**Table: outward shift of the neighbours and defect formation energy of lithium vacancies**

This table gives calculated values of the outward shift of the neighbours and defect formation energy for 16 lithium vacancies. All calculations were carried out with MACE-MPA-0 in MACE 0.3.16.

| crystal | crystal structure | defect | mean outward shift of neighbours (Å) | defect formation energy (eV) |
|---|---|---|---|---|
| Li2SnN2 | P-3m1 | Li vacancy, cell of 44 atoms | -0.07 | 1.2 |
| Li5SbO5 | C2/m | Li vacancy (site 1 of 3), cell of 43 atoms | 0.12 | 3.2 |
| Li2AlAg | F-43m | Li vacancy (next to 4 Ag and 4 Li), cell of 31 atoms | -0.12 | 1.2 |
| Li3Pb | Fm-3m | Li vacancy (next to 4 Li and 4 Pb), cell of 31 atoms | -0.11 | 0.6 |
| Li3Sb | Fm-3m | Li vacancy (next to 8 Li), cell of 63 atoms | -0.16 | 0.4 |
| LiTaO3 | R3c | Li vacancy, cell of 39 atoms | 0.09 | 3.5 |
| CaLiSb | P4/nmm | Li vacancy, +1% biaxial strain in the (001) plane, cell of 23 atoms | 0.02 | 1.3 |
| Li2ZrTeO6 | R3 | Li vacancy (site 1 of 2), cell of 39 atoms | 0.12 | 3.8 |
| LiNbO3 | R3c | Li vacancy, cell of 39 atoms | 0.12 | 4.5 |
| LiGaSiO4 | C2/m | Li vacancy, cell of 27 atoms | 0.05 | 4.1 |
| NaLiO | P6_3/mmc | Li vacancy, cell of 23 atoms | 0.09 | 2.1 |
| LiHO | – | Li vacancy, sheet, cell of 23 atoms | 0.14 | 4.2 |
| LiZn3 | P6_3/mmc | Li vacancy, cell of 23 atoms | -0.04 | 0.4 |
| LiC | Immm | Li vacancy, cell of 31 atoms | 0.07 | 2.2 |
| Li2O | R-3m | Li vacancy, +1.6% biaxial strain in the (111) plane, cell of 23 atoms | 0.08 | 0.0 |
| Li2TaNbS6 | R3 | Li vacancy (site 1 of 2), cell of 29 atoms | 0.02 | 2.5 |

As the outward shift of the neighbours becomes larger, the defect formation energy mostly becomes higher too, with some exceptions. The trend does not hold everywhere. Compare the Li vacancy in Li2O and the Li vacancy in Li2SnN2, with an outward shift of the neighbours of 0.08 Å and -0.07 Å respectively. Although the Li vacancy in Li2O has the larger outward shift of the neighbours, its defect formation energy of 0.0 eV is lower than the 1.2 eV found for the Li vacancy in Li2SnN2.

The 8 crystals that contain oxygen have a mean defect formation energy of 3.2 eV, compared with 1.2 eV for the others. Of the crystals in the table, the Li vacancy in LiNbO3 has the highest defect formation energy (4.5 eV) and the Li vacancy in Li2O the lowest defect formation energy (0.0 eV).

The defect energies are for neutral defects, with atoms exchanged with the pure elements.